## Volume per atom, Young's modulus and elastic constant C33 for a set of crystals that contain nitrogen

This entry covers 16 crystals that contain nitrogen. Their volume per atom, Young's modulus and elastic constant C33 were calculated with PBEsol, using VASP.

| crystal | volume per atom (Å³) | Young's modulus (GPa) | C33 (GPa) |
|---|---|---|---|
| GdY2N3 (P-3m1) | 14.51 | 295.6 | 328 |
| ScInN2 (P-6m2) | 13.94 | 161.8 | 251 |
| ZnCd2N2 (I4/mmm) | 14.47 | 78.8 | 202 |
| VRuN (P4/nmm) | 10.27 | 460.6 | 502 |
| HfNbW2N4 (P3m1) | 10.44 | 355.6 | 574 |
| LiAgGeN2 (P-4m2) | 11.85 | 147.1 | 155 |
| ZrSi3GeSnN8 (R3m) | 10.27 | 317.6 | 394 |
| BaNa2NCl (P4/mmm) | 23.90 | 51.0 | 72 |
| GaInN2 (P4/mmm) | 11.19 | 286.9 | 303 |
| Y2Sc3N5 (I4/mmm) | 12.53 | 339.2 | 383 |
| Al2Ga3InN6 (P-4m2) | 11.67 | 244.6 | 253 |
| MgGeN2 (R3m) | 11.97 | 179.8 | 305 |
| Zr3Ge3N8 (R-3m) | 11.81 | 202.9 | 372 |
| Sc2AlBN4 (P4/mmm) | 9.56 | 362.1 | 372 |
| ZrNb3C2N2 (P3m1) | 11.03 | 394.8 | 586 |
| Ti2MoN3 (I4/mmm) | 9.50 | 384.3 | 673 |

A higher elastic constant C33 usually goes with a higher Young's modulus here. This is a tendency, not a strict rule. ZrSi3GeSnN8 and Sc2AlBN4 do not fit the tendency. The elastic constant C33 is 394 GPa for ZrSi3GeSnN8 and 372 GPa for Sc2AlBN4. The Young's modulus is 317.6 GPa for ZrSi3GeSnN8 and 362.1 GPa for Sc2AlBN4, so the Young's modulus of ZrSi3GeSnN8 is lower. MgGeN2 and Al2Ga3InN6 form a further exception. MgGeN2 has the higher elastic constant C33, 305 GPa against 253 GPa, yet its Young's modulus is lower, 179.8 GPa against 244.6 GPa. Of all entries, VRuN shows the highest Young's modulus (460.6 GPa). The lowest Young's modulus belongs to BaNa2NCl (51.0 GPa).